Calculations with HSE06+BSE, run in VASP, gave the energy of the first bright exciton and refractive index at 589 nm with excitons of 8 crystals that contain calcium, which are listed in the table. Before these calculations, the structures were relaxed with HSE06.

```
crystal          first bright exciton (eV)  refractive index at 589 nm, with excitons
Ca3V2O8 (C2/m)                         4.0                                        2.0
Ca3NbVO8 (Cm)                          3.8                                        2.0
Ca3Nb2O8 (C2/m)                        4.9                                        2.0
CaO (rock salt)                        5.2                                        2.0
CaNbNO2 (P4mm)                         2.9                                        2.3
CaPb3F8 (Pm-3m)                        4.8                                        1.9
CaPbF4 (P4/mmm)                        4.9                                        1.8
Ca3PbF8 (Pm-3m)                        5.6                                        1.7
```

On the whole, the refractive index at 589 nm with excitons was lower where the energy of the first bright exciton was higher, although the tendency was not strict. Against this tendency, CaO had a higher energy of the first bright exciton than CaPb3F8 (5.2 eV against 4.8 eV) but a refractive index at 589 nm with excitons that was higher (2.0 against 1.9). The 3 crystals that contain lead had a mean refractive index at 589 nm with excitons of 1.8, against 2.1 for the remaining crystals. CaNbNO2 gave the highest refractive index at 589 nm with excitons of all the crystals listed (2.3), and Ca3PbF8 gave the lowest refractive index at 589 nm with excitons (1.7).